The density, effective electron mass and minimum direct gap of 14 crystals that contain gallium were computed in SIESTA 5.4.2 at the WC level and are listed here.

```
crystal      structure  density (g/cm³)  electron mass (mₑ)  minimum direct gap (eV)
GaH3NF3           Aem2              3.3               0.556                    5.352
ScAlGa2O6           R3              5.1               0.367                    3.948
SrLaGaO4          I4mm              6.4               0.707                    3.522
Ba2ScGaO4F2     I4/mmm              6.0               0.465                    3.303
ScGa2InO6           R3              6.0               0.290                    2.753
AlGaIn2O6        P-6m2              6.2               0.220                    1.951
GaCuO2            R-3m              6.2               0.446                    1.610
GaAlP2           P-4m2              3.2               0.432                    1.593
Al3Ga2As4P        Imm2              4.0               0.113                    1.220
Zn3GaInO6          R3m              6.0               0.179                    1.095
AlGa2As2P         P3m1              4.3               0.064                    0.967
Ga2HgTe4           I-4              6.3               0.077                    0.744
ScGa2InSe6          R3              5.5               0.074                    0.525
AlGaAu2S4          I-4              6.1               0.102                    0.493
```

The minimum direct gap ranges from 0.493 eV for AlGaAu2S4 to 5.352 eV for GaH3NF3. Where the effective electron mass is larger, the minimum direct gap is usually larger too. The tendency fails for AlGaAu2S4 and AlGa2As2P. Although AlGaAu2S4 has the larger effective electron mass, 0.102 mₑ against 0.064 mₑ, its minimum direct gap of 0.493 eV is smaller than the 0.967 eV of AlGa2As2P. Another case runs against the trend. Ba2ScGaO4F2 has a larger effective electron mass than ScAlGa2O6, 0.465 mₑ against 0.367 mₑ, but its minimum direct gap of 3.303 eV is smaller than the 3.948 eV of ScAlGa2O6.